The following table gives calculated mean nearest-neighbour distance and density for 16 crystals of space group P4mm. The calculations used MACE-MPA-0 as implemented in MACE 0.3.16.

\begin{tabular}{lrr}
\hline
crystal & mean nearest-neighbour distance (Å) & density (g/cm³) \\
\hline
TiPdPt2 & 2.73 & 14.61 \\
WMoSi3Ge & 2.60 & 8.65 \\
Mn3ZnAl5Cu3 & 2.60 & 5.84 \\
TiTaCo3Ru3 & 2.60 & 11.06 \\
Al3NiPtRh & 2.56 & 9.07 \\
MnFeNi3Pd3 & 2.56 & 9.48 \\
CdCoIrSi & 2.52 & 11.57 \\
Li4Fe4BiAs3 & 2.52 & 6.11 \\
Ga2Fe3Co3Ni2 & 2.47 & 8.36 \\
Co2NiPtSi2Ge2 & 2.40 & 9.10 \\
ZrHfPb2O6 & 2.15 & 8.71 \\
Ca2HfSnO6 & 2.11 & 5.65 \\
BiFeO3 & 2.02 & 7.29 \\
CaTi2PbO6 & 1.98 & 5.32 \\
Mg2HfTiO6 & 1.93 & 4.36 \\
SmB5P & 1.87 & 4.70 \\
\hline
\end{tabular}

The density and the mean nearest-neighbour distance tend to rise together in this table. Co2NiPtSi2Ge2 has a higher density than Mn3ZnAl5Cu3 (9.10 g/cm³ against 5.84 g/cm³), yet its mean nearest-neighbour distance is smaller, at 2.40 Å against 2.60 Å. The mean nearest-neighbour distance ranges from 1.87 Å for SmB5P to 2.73 Å for TiPdPt2.